## Calculated values of effective electron mass, band gap and formation energy for a set of crystals of space group I-42d

Each row below is one of 13 crystals of space group I-42d, with its effective electron mass, band gap and formation energy as calculated by VASP using r2SCAN.

```
crystal   electron mass (mₑ)  band gap (eV)  formation energy (eV/atom)
GaCuTe2                 0.07           0.72                       −0.35
GaCuSe2                 0.08           0.56                       −0.58
GaCuS2                  0.17           1.26                       −0.72
Si2GeC                  0.25           0.74                        0.10
MgSiAs2                 0.35           1.52                       −0.42
Mg2GeO4                 0.37           3.91                       −2.53
SrGeH2O4                0.43           4.90                       −2.00
ScInN2                  0.45           2.24                       −0.99
GeO2                    0.48           4.45                       −1.77
CaLa2Te4                0.50           1.60                       −1.87
ZnCN2                   0.76           3.88                       −0.21
MgTiN2                  0.84           2.60                       −1.49
TiS2                    1.20           1.72                       −1.26
```

Looking at band gap and formation energy side by side, most crystals with a larger band gap show a lower formation energy. The trend does not hold for ZnCN2 and GaCuS2. ZnCN2 has a larger band gap than GaCuS2 (3.88 eV and 1.26 eV). Its formation energy of −0.21 eV/atom is still higher than the −0.72 eV/atom of GaCuS2. Along GaCuS2 −0.72 eV/atom, GaCuSe2 −0.58 eV/atom, GaCuTe2 −0.35 eV/atom, where one element descends its group, the formation energy climbs steadily from one member to the next. Of the crystals in the table, 3 contain oxygen. Their mean formation energy is −2.10 eV/atom, while the rest average −0.78 eV/atom. For Mg2GeO4 and ZnCN2 the band gap is almost the same (3.91 eV versus 3.88 eV), yet the formation energy of Mg2GeO4 is −2.53 eV/atom and that of ZnCN2 is −0.21 eV/atom.